**Comparing transverse speed of sound, elastic constant C13, c-axis Drude plasma energy and lattice parameter a in crystals of space group P6/mmm that contain copper**

Each row is one of 7 crystals of space group P6/mmm that contain copper, with its transverse speed of sound, elastic constant C13, c-axis Drude plasma energy and lattice parameter a as calculated with PBEsol in VASP.

| crystal | transverse speed of sound (km/s) | C13 (GPa) | c-axis Drude plasma energy (eV) | a (Å) |
|---|---|---|---|---|
| MgCu2 | 2.599 | 52 | 8.5 | 4.18 |
| SrCu5 | 2.235 | 76 | 7.4 | 5.18 |
| YCu5 | 2.538 | 93 | 7.5 | 4.97 |
| TiCu2 | 2.911 | 82 | 6.1 | 4.20 |
| LaCu5 | 2.055 | 91 | 6.5 | 5.10 |
| TaCu2 | 2.634 | 105 | 7.4 | 4.22 |
| CaCu5 | 2.602 | 78 | 8.1 | 5.03 |

If we look down the lattice parameter a column, SrCu5 has the largest lattice parameter a, 5.18 Å, while MgCu2 has the smallest lattice parameter a, 4.18 Å. On the whole, transverse speed of sound and lattice parameter a pull in opposite directions, in the sense that crystals whose transverse speed of sound is higher mostly have a smaller lattice parameter a. One exception is TaCu2 against MgCu2: TaCu2 has the higher transverse speed of sound (2.634 km/s against 2.599 km/s), yet its lattice parameter a is larger, 4.22 Å against 4.18 Å.